### A table of crystals that contain gadolinium with their net spin moments per atom

The table below lists the net spin moments per atom of 10 crystals that contain gadolinium, as calculated with PBEsol in FLEUR. It should be kept in mind that the mean atomic mass follows from the formula alone and is not a computed result.

```
crystal              mean atomic mass (u)  net moment per atom (μB)
Gd2O3 (P6/mmm)                         72                     2.800
GdCd2 (cubic Laves)                   127                     2.480
GdInO3 (P-3m1)                         64                     1.400
Gd4BiSbO4 (P4/mmm)                    102                     2.788
Gd2O3 (C2/m)                           72                     2.800
GdPd3 (Cu3Au type)                    119                     1.775
GdInO3 (P3m1)                          64                     1.400
GdRu3Si2 (P6/mmm)                      86                     1.115
Gd2O3 (P-3m1)                          72                     2.800
GdFe2Si2 (I4/mmm)                      65                     1.400
```

With net spin moments per atom of 2.788 μB and 2.800 μB, Gd4BiSbO4 and Gd2O3 (P-3m1) are almost alike in this respect, yet the mean atomic mass is 102 u for the one and 72 u for the other. No consistent connection between the net spin moment per atom and the mean atomic mass can be discerned in these data. For the 6 crystals that contain oxygen, the mean net spin moment per atom amounts to 2.331 μB, compared with 1.692 μB for the remainder of the table.